**Calculated mean nearest-neighbour distance and surface energy of films with (010) faces**

Using UPET with PET-OMat-S, we computed the mean nearest-neighbour distance and surface energy of 11 films with (010) faces, and the table reports the results.

| crystal | crystal structure | film | mean nearest-neighbour distance (Å) | surface energy (J/m²) |
|---|---|---|---|---|
| InAg2Sn(010) | P2_1/m | 4.9 Å | 2.956 | 0.4 |
| KNa2Cl3(010) | Immm | 11.8 Å | 2.889 | 0.1 |
| Ge2BiSbTe5(010) | Cm | 9.1 Å | 2.846 | 0.1 |
| Ga(010) | Cmce | 11.5 Å | 2.624 | 0.7 |
| Cu4Pd(010) | I4/m | 5.5 Å | 2.548 | 1.6 |
| TiVSi2(010) | Cmmm | 6.3 Å | 2.536 | 1.1 |
| FeCo(010) | P2_1/m | 7.9 Å | 2.393 | 2.3 |
| Al2Ga3P5(010) | Cm | 5.7 Å | 2.355 | 0.9 |
| Al4AsP3(010) | Cm | 3.9 Å | 2.323 | 0.7 |
| TaNbN2(010) | Pmm2 | 7.3 Å | 2.146 | 2.7 |
| Sc5InN6(010) | C2/m | 9.7 Å | 2.126 | 2.5 |

Crystals with a higher surface energy tend to have a smaller mean nearest-neighbour distance, although the trend is not strict. An example that departs from the trend is Cu4Pd(010). Its surface energy of 1.6 J/m² lies above the 0.7 J/m² of Al4AsP3(010), yet its mean nearest-neighbour distance is larger: 2.548 Å against 2.323 Å.